Calculated band gaps for 8 crystals of space group P-4m2 are tabulated here. Method: MS2, program: VASP 6.6.1. Structures were relaxed beforehand with r2SCAN. Mean atomic mass comes from the formula alone, not from the calculations.

| crystal | mean atomic mass (u) | band gap (eV) |
|---|---|---|
| NbIr2Mo5 | 120 | 0.000 |
| Ga2BiSb | 118 | 0.000 |
| AlGaIn2Sb2As2 | 90 | 0.271 |
| AlGaIn2As4 | 78 | 0.653 |
| LuNbO4 | 55 | 1.602 |
| ScTaO4 | 48 | 2.727 |
| ScNbO4 | 34 | 2.098 |
| NbAlO4 | 31 | 2.388 |

The 4 crystals that contain oxygen have a mean band gap of 2.204 eV. The others average 0.231 eV. As a rule, though not without exceptions, a crystal with a larger band gap has a lower mean atomic mass. Not every pair follows this. For ScTaO4 the band gap is 2.727 eV, for ScNbO4 it is 2.098 eV, yet the mean atomic mass of ScTaO4, at 48 u, is higher than the 34 u of ScNbO4.